Crystals of space group I-42d and their calculated maximum atomic spin moments

This entry collects the maximum atomic spin moments of 17 crystals of space group I-42d. The values are results of r2SCAN calculations performed with VASP 6.6.1. Structural relaxation preceded these calculations and was carried out with PBE+U. Unlike the other columns, the mean atomic mass requires no calculation, being fixed by the formula.

| crystal | mean atomic mass (u) | max. spin moment of an atom (μB) |
|---|---|---|
| MnP2F12 | 22.99 | 4.67 |
| MnAs2F12 | 28.85 | 4.66 |
| Rb5Mn3O6 | 49.15 | 4.29 |
| Rb3K2Mn3O6 | 42.53 | 4.29 |
| Rb5Mn2FeO6 | 49.22 | 4.23 |
| K5Mn2FeO6 | 32.66 | 4.23 |
| Cs5Mn2FeO6 | 66.16 | 4.21 |
| K5MnFe2O6 | 32.72 | 4.15 |
| Rb4KFe3O6 | 46.04 | 3.84 |
| Cs2Rb3Fe3O6 | 56.13 | 3.83 |
| Rb5FeCo2O6 | 49.79 | 3.82 |
| FeP2F12 | 23.05 | 3.75 |
| FeAs2F12 | 28.91 | 3.75 |
| FeSb2F12 | 35.16 | 3.74 |
| Rb5CrFe2O6 | 49.07 | 3.47 |
| NiSb2F12 | 35.35 | 1.81 |
| MgV2F12 | 23.61 | 0.00 |

The largest maximum atomic spin moment in the table belongs to MnP2F12 (4.67 μB). The smallest is that of MgV2F12 (0.00 μB). The mean atomic mass and the maximum atomic spin moment do not appear to be related in any systematic way here. Averaged over the 8 crystals that contain manganese, the maximum atomic spin moment amounts to 4.34 μB. For the others, the average is 3.11 μB. Although the mean atomic mass of FeSb2F12 (35.16 u) is close to that of NiSb2F12 (35.35 u), their maximum atomic spin moments differ markedly: 3.74 μB against 1.81 μB.